This entry gives lattice parameter c and lattice parameter b for 6 crystals of space group P222. The values come from PBE+D3(BJ) calculations in VASP 6.6.1.

```
crystal    c (Å)   b (Å)
Al2AsNO8   7.538  5.0568
Al2SbAsO8  6.678  5.3799
AlPS4      9.205  5.6402
Al2SbPO8   6.928  5.3819
Al2AsPO8   7.239  5.0522
Al2BiPO8   6.917  5.5709
```

Lattice parameter c says little about lattice parameter b in this set. No clear pattern shows. Lattice parameter c ranges from 6.678 Å for Al2SbAsO8 to 9.205 Å for AlPS4. For Al2AsPO8 7.239 Å, Al2SbPO8 6.928 Å, Al2BiPO8 6.917 Å, only one element differs, going down its group. Each step lowers the lattice parameter c.